### Crystals of space group Cmmm: density of states near the Fermi level and volume per atom

In the table, 9 crystals of space group Cmmm are given with their density of states near the Fermi level and volume per atom, which were obtained from PW91 calculations in SIESTA 5.4.2. The mean atomic mass is not a calculated result but follows from the formula.

```
crystal  mean atomic mass (u)  DOS within 0.2 eV of the Fermi level (states/eV per atom)  volume per atom (Å³)
HfSi                      103                                                        0.5                17.894
NbPF                       48                                                        0.5                16.633
NbW3                      161                                                        0.4                16.601
TaPF                       77                                                        0.4                16.533
W3Mo                      162                                                        0.5                16.091
VPF                        34                                                        0.7                14.965
V3Ga                       56                                                        1.1                13.958
MgPdF4                     34                                                        0.8                12.969
NbRuO4                     43                                                        0.6                11.475
```

Of all crystals in the table, NbRuO4 has the smallest volume per atom (11.475 Å³) and HfSi the largest (17.894 Å³). When the crystals are compared by volume per atom, those with the larger values are mostly found to have a lower density of states near the Fermi level. An exception is found for HfSi and TaPF: the volume per atom of HfSi is larger (17.894 Å³ against 16.533 Å³), yet its density of states near the Fermi level is higher (0.5 states/eV per atom against 0.4 states/eV per atom). When one element is replaced by the next one down its group, the volume per atom does not change in one direction throughout: VPF 14.965 Å³, NbPF 16.633 Å³, TaPF 16.533 Å³.